# Calculated density of states near the Fermi level, lattice parameter b and lattice parameter c of crystals of space group Cmm2

Calculations with PBE in SIESTA 5.4.2 gave the density of states near the Fermi level, lattice parameter b and lattice parameter c of 8 crystals of space group Cmm2. The table shows the results.

| crystal | DOS within 0.2 eV of the Fermi level (states/eV per atom) | b (Å) | c (Å) |
|---|---|---|---|
| TiTaW2 | 1.18 | 4.59 | 9.1305 |
| TaW | 0.75 | 4.63 | 13.6984 |
| NbW | 0.69 | 4.59 | 13.7915 |
| TaNbW2 | 0.69 | 4.61 | 9.1729 |
| TaAgW2 | 0.60 | 4.51 | 9.3555 |
| WMo | 0.55 | 4.50 | 13.4351 |
| AlW | 0.51 | 4.44 | 13.1341 |
| TaW2Mo | 0.40 | 4.57 | 9.0503 |

The density of states near the Fermi level tends to follow the lattice parameter b. When the lattice parameter b is larger, the density of states near the Fermi level is mostly higher. TaW2Mo and WMo break the pattern. The lattice parameter b is 4.57 Å for TaW2Mo and 4.50 Å for WMo. The density of states near the Fermi level is 0.40 states/eV per atom for TaW2Mo and 0.55 states/eV per atom for WMo, so that of TaW2Mo is lower. In this table, the density of states near the Fermi level of TiTaW2 is the highest, at 1.18 states/eV per atom. That of TaW2Mo is the lowest, at 0.40 states/eV per atom.